# Computed outward shift of the neighbours and maximum shift of a host atom of point defects in crystals that contain germanium

The following table holds the outward shift of the neighbours and maximum shift of a host atom of 18 point defects in crystals that contain germanium. All values come from calculations with CHGNet 0.3.0 in the chgnet package.

| crystal | crystal structure | defect | mean outward shift of neighbours (Å) | max. shift of a host atom (Å) |
|---|---|---|---|---|
| Si6GeSn3 | R3m | Sn vacancy (site 3 of 3), cell of 29 atoms | -0.787 | 2.44 |
| Si4GeSnN8 | Pm | Si vacancy (site 3 of 4), cell of 27 atoms | -0.351 | 1.60 |
| Ge2TeS | Pm | Te vacancy, +0.8% biaxial strain in the (001) plane, cell of 31 atoms | -0.254 | 0.86 |
| ZnGeP2 | I-42d | Zn vacancy, cell of 39 atoms | -0.147 | 0.16 |
| Si2GeSnO8 | Cmmm | O vacancy (next to 1 Ge, 1 Si and 1 Sn), cell of 23 atoms | 0.001 | 0.38 |
| WMoSi3Ge | P4mm | W-on-Mo antisite, cell of 24 atoms | 0.006 | 0.01 |
| GeO2 | P4_2/mnm | Ge vacancy, −2% biaxial strain in the (001) plane, cell of 23 atoms | 0.034 | 0.07 |
| SiGe | P3m1 | Ge-on-Si antisite (site 1 of 6), cell of 48 atoms | 0.048 | 0.06 |
| Si3Ge3N8 | P-6 | N vacancy (next to 3 Ge), cell of 27 atoms | 0.052 | 0.05 |
| Si9Ge | Cm | Si vacancy (site 8 of 9), cell of 29 atoms | 0.067 | 0.08 |
| Ge3N4 | P6_3/m | Ge vacancy, cell of 27 atoms | 0.078 | 0.68 |
| Si2GeN4 | Imma | Ge vacancy, cell of 27 atoms | 0.102 | 0.11 |
| MgZnGe4O10 | Amm2 | Zn-on-Ge antisite (site 2 of 2), cell of 48 atoms | 0.135 | 0.18 |
| Co2GeO4 | spinel | Co-on-Ge antisite, cell of 28 atoms | 0.146 | 0.15 |
| Si3GeO8 | Cmmm | O vacancy (site 3 of 3), cell of 23 atoms | 0.212 | 0.24 |
| Si2Ge3SnN8 | Pm | Sn-on-Si antisite (site 1 of 2), cell of 28 atoms | 0.249 | 0.64 |
| Cd2SiGeO6 | R3 | Cd-on-Ge antisite, cell of 40 atoms | 0.258 | 0.39 |
| HfSi2GeO8 | I-4 | Si vacancy (site 1 of 2), cell of 23 atoms | 0.406 | 0.49 |

Comparing the outward shift of the neighbours with the maximum shift of a host atom, we see no consistent pattern. The largest value of the outward shift of the neighbours belongs to the Si vacancy in HfSi2GeO8 (0.406 Å) and the smallest to the Sn vacancy in Si6GeSn3 (-0.787 Å).